Formation energy and mean nearest-neighbour distance across crystals of space group P2_1/m that contain oxygen

For 12 crystals of space group P2_1/m that contain oxygen I calculated the formation energy and mean nearest-neighbour distance with MACE-MPA-0, using MACE, and collected the results in the table below. The mean atomic mass is listed for reference. It is fixed by the composition, not computed.

| crystal | formation energy (eV/atom) | mean nearest-neighbour distance (Å) | mean atomic mass (u) |
|---|---|---|---|
| Li4H3IO3 | -1.65 | 1.50 | 18.70 |
| Na2SnAsCO7 | -1.68 | 1.72 | 30.30 |
| Li4H3BrO3 | -1.70 | 1.48 | 14.43 |
| Li4H3ClO3 | -1.74 | 1.47 | 10.38 |
| Na2SiSnCO7 | -2.13 | 1.67 | 26.40 |
| Mg3ZnO4 | -2.49 | 2.12 | 25.29 |
| BeAlGaO4 | -2.65 | 1.73 | 24.24 |
| HfSnO4 | -2.68 | 2.05 | 60.20 |
| BaTiAl2O6 | -2.90 | 1.87 | 33.52 |
| HfSiO4 | -3.16 | 1.74 | 45.10 |
| ZrHfO4 | -3.61 | 2.08 | 55.62 |
| LaLuO3 | -3.65 | 2.25 | 72.38 |

The mean nearest-neighbour distance ranges from 1.47 Å for Li4H3ClO3 up to 2.25 Å for LaLuO3. As a rough rule, crystals with a larger mean nearest-neighbour distance here also tend to have a higher mean atomic mass, though not in every case. Mg3ZnO4 and HfSiO4 go against the trend. The mean nearest-neighbour distance is larger for Mg3ZnO4 (2.12 Å versus 1.74 Å), but the mean atomic mass of Mg3ZnO4 (25.29 u) is lower than that of HfSiO4 (45.10 u). In Li4H3ClO3 1.47 Å, Li4H3BrO3 1.48 Å, Li4H3IO3 1.50 Å, one element is replaced by heavier members of the same group, and each step gives a larger value of the mean nearest-neighbour distance.